### Calculated minimum optical phonon frequency, maximum zone-centre phonon frequency without LO shift, mean nearest-neighbour distance and Fermi velocity for crystals that contain aluminium

The table below gives the minimum optical phonon frequency, maximum zone-centre phonon frequency without LO shift, mean nearest-neighbour distance and Fermi velocity of 7 crystals that contain aluminium, calculated with PW91 in SIESTA 5.4.2.

```
crystal,structure,min. optical phonon at Γ (cm⁻¹),"max. phonon at Γ, no LO shift (cm⁻¹)",mean nearest-neighbour distance (Å),mean Fermi velocity (×10⁵ m/s)
Al2Ni,I4/mmm,200.55,450.1,2.545,8.203
AlCu,R-3m,174.67,324.4,2.607,9.796
Al2Pt,I4/mmm,159.03,431.8,2.611,9.868
TiAl2Cu,P4/mmm,173.76,371.6,2.736,4.548
ScZnAlPd,F-43m,110.67,260.0,2.764,5.429
TiAl2Ag,P4/mmm,145.85,324.9,2.823,4.526
LuZnAlPd,F-43m,103.48,217.4,2.826,6.349
```

- At 2.826 Å, the mean nearest-neighbour distance of LuZnAlPd exceeds that of every other entry, and at 2.545 Å, the mean nearest-neighbour distance of Al2Ni is below all the rest.
- There is a general tendency for the minimum optical phonon frequency to be lower where the mean nearest-neighbour distance is larger, although the pattern is not strict.
- TiAl2Cu and Al2Pt illustrate an exception: the mean nearest-neighbour distance of TiAl2Cu (2.736 Å) is larger than that of Al2Pt (2.611 Å), but the minimum optical phonon frequency of TiAl2Cu (173.76 cm⁻¹) is higher than that of Al2Pt (159.03 cm⁻¹).
- Although the mean nearest-neighbour distance of TiAl2Ag (2.823 Å) is close to that of LuZnAlPd (2.826 Å), their minimum optical phonon frequencies differ markedly: 145.85 cm⁻¹ against 103.48 cm⁻¹.